**Selected films with (110) faces: calculated electron affinity and minimum direct gap**

For each of 6 films with (110) faces, the table gives the electron affinity and minimum direct gap as calculated with PBEsol+D3 in GPAW 26.7.0. Structures: relaxed with r2SCAN prior to these calculations.

| crystal | crystal structure | film | electron affinity (eV) | minimum direct gap (eV) |
|---|---|---|---|---|
| CaC2(110) | I4/mmm | 16.2 Å | 3.632 | 1.5 |
| AlP(110) | zinc blende | 5.8 Å | 5.079 | 0.5 |
| AlSb(110) | zinc blende | 13.2 Å | 4.181 | 1.2 |
| TlBi(110) | zinc blende | 4.8 Å | 3.673 | 0.8 |
| GaAgSe2(110) | I-42d | 6.3 Å | 4.168 | 1.6 |
| Li2SiO3(110) | Cmc2_1 | 9.3 Å | 1.341 | 4.4 |

A larger electron affinity mostly goes with a smaller minimum direct gap in these crystals. Counter to this, AlSb(110) combines a larger electron affinity than TlBi(110) (4.181 eV against 3.673 eV) with a larger minimum direct gap (1.2 eV against 0.8 eV). The electron affinity ranges from 1.341 eV for Li2SiO3(110) to 5.079 eV for AlP(110).